### Surface energy, electron affinity and mean nearest-neighbour distance for films with (110) faces, as calculated

The table below lists the surface energy, electron affinity and mean nearest-neighbour distance of 6 films with (110) faces, all calculated with LDA in GPAW.

| crystal | crystal structure | film | surface energy (J/m²) | electron affinity (eV) | mean nearest-neighbour distance (Å) |
|---|---|---|---|---|---|
| ZrSiO4(110) | I4_1/amd | 9.3 Å | 1.513 | 3.7 | 1.71 |
| SnS2(110) | I-42d | 9.5 Å | 0.699 | 5.1 | 2.34 |
| InCuTe2(110) | I-42d | 6.5 Å | 0.446 | 4.8 | 2.54 |
| TiPtGe(110) | half-Heusler | 8.3 Å | 2.281 | 4.4 | 2.48 |
| ZnSe(110) | zinc blende | 7.9 Å | 0.524 | 3.9 | 2.36 |
| Na2S(110) | antifluorite | 20.3 Å | 0.483 | 2.6 | 2.74 |

The electron affinity ranges from 2.6 eV for Na2S(110) up to 5.1 eV for SnS2(110). Knowing the electron affinity of a crystal in this table tells us little about its mean nearest-neighbour distance.